### Results for crystals of two elements: density and volume per atom

The table below lists the density and volume per atom of 8 crystals of two elements, calculated with RPBE in VASP 6.6.1. The mean atomic mass is determined by the formula and does not depend on the calculations.

| crystal | density (g/cm³) | volume per atom (Å³) | mean atomic mass (u) |
|---|---|---|---|
| K2S (antifluorite) | 1.65 | 37.0 | 37 |
| GaF (zinc blende) | 3.02 | 24.4 | 44 |
| GaP (wurtzite) | 3.90 | 21.4 | 50 |
| InPd (CsCl type) | 9.88 | 18.6 | 111 |
| MnF2 (rutile) | 3.60 | 14.3 | 31 |
| ZrN (rock salt) | 7.09 | 12.3 | 53 |
| CuO (P4/mmm) | 5.49 | 12.0 | 40 |
| YbH3 (Fm-3m) | 8.60 | 8.5 | 44 |

The density ranges from 1.65 g/cm³ for K2S to 9.88 g/cm³ for InPd. There is a general tendency for the density to fall as the volume per atom rises: a larger volume per atom mostly goes with a lower density. The trend does not hold everywhere. Compare InPd and CuO, with a volume per atom of 18.6 Å³ and 12.0 Å³ respectively. Although InPd has the larger volume per atom, its density of 9.88 g/cm³ is higher than the 5.49 g/cm³ found for CuO. Why is InPd denser than CuO despite its larger volume per atom? Its atoms are heavier on average, 111 u compared with 40 u, and density is the mean atomic mass divided by the volume per atom.